### Data set: change in volume per atom and distance to the site's neighbours of point defects in crystals that contain tellurium

We calculate the change in volume per atom and distance to the site's neighbours of 17 point defects in crystals that contain tellurium with PET-OMAD-S, running UPET, and collect the results in this table.

\begin{tabular}{lrrrr}
\hline
crystal & crystal structure & defect & change in volume (\%) & mean distance to neighbours (Å) \\
\hline
Al2CuAgTe4 & I-4 & Bi-doped, cell of 32 atoms & 0.55 & 2.67 \\
MgCu2GeTe4 & I-42m & 12.5\% As & -3.19 & 2.42 \\
Zn2Be3Cd2Te7 & R3m & 14.3\% As & -3.71 & 2.43 \\
AlCd2AgTe4 & Pmm2 & I-doped, cell of 32 atoms & 1.29 & 3.02 \\
Mg2Zn3Te5 & R3m & P-doped, cell of 40 atoms & -1.60 & 2.44 \\
HgCdTe2 & P-4m2 & 12.5\% In & 0.66 & 2.83 \\
ZnCu2SiTe4 & I-42m & S-doped, cell of 32 atoms & -2.43 & 2.29 \\
Cd8TeSe3S4 & Pm & P-doped, cell of 32 atoms & -0.95 & 2.47 \\
In3Ag3Hg2Te8 & P-4 & Al-doped, cell of 32 atoms & -0.73 & 2.66 \\
Cd2TeSe & R3m & 14.3\% N & -4.27 & 2.17 \\
VAg3Te4 & P-43m & 25\% Bi & -2.07 & 2.74 \\
CdHg4Te5 & R3m & Sb-doped, cell of 30 atoms & -0.26 & 2.71 \\
CdTe & wurtzite & 5.56\% Al & -0.58 & 2.66 \\
Mg3ZnTe2S2 & Cmm2 & Br-doped, cell of 32 atoms & 2.58 & 2.93 \\
Sr4Te3S & Pm-3m & Ba-doped, cell of 32 atoms & 1.13 & 3.31 \\
Sb4Te5Se & P1 & Cl-doped, cell of 40 atoms & 0.32 & 2.94 \\
Cu2GeTeS2 & Imm2 & As-doped, cell of 30 atoms & 0.83 & 2.36 \\
\hline
\end{tabular}

- The distance to the site's neighbours and the change in volume per atom tend to rise together: a larger distance to the site's neighbours usually comes with a larger change in volume per atom.
- VAg3Te4 with 25% Bi breaks the pattern relative to As-doped Cu2GeTeS2. Its distance to the site's neighbours is larger (2.74 Å against 2.36 Å), while its change in volume per atom is smaller (-2.07 % against 0.83 %).
- Br-doped Mg3ZnTe2S2 has the largest change in volume per atom in the table, at 2.58 %, and Cd2TeSe with 14.3% N has the smallest, at -4.27 %.